Calculated values of Debye temperature, bulk modulus and lattice parameter a for 6 crystals of space group Imma that contain sulfur follow. Method: PET-OMAD-S, program: UPET.

| crystal | elastic Debye temperature (K) | bulk modulus (GPa) | a (Å) |
|---|---|---|---|
| Pb2SeS | 190.51 | 50 | 8.4939 |
| HfSnS4 | 274.12 | 43 | 7.1871 |
| K2Li2SeS | 299.16 | 26 | 6.1701 |
| K2Li2TeS | 252.18 | 21 | 6.3969 |
| ZrSnS4 | 298.20 | 41 | 7.2443 |
| TiSnS4 | 311.88 | 42 | 6.8468 |

Where the lattice parameter a is larger, the bulk modulus is usually higher too. The trend breaks for K2Li2TeS and K2Li2SeS. Although the lattice parameter a of K2Li2TeS is larger, at 6.3969 Å against 6.1701 Å, its bulk modulus of 21 GPa is lower than the 26 GPa of K2Li2SeS. TiSnS4 6.8468 Å, ZrSnS4 7.2443 Å, HfSnS4 7.1871 Å. The lattice parameter a does not change in one direction down the group.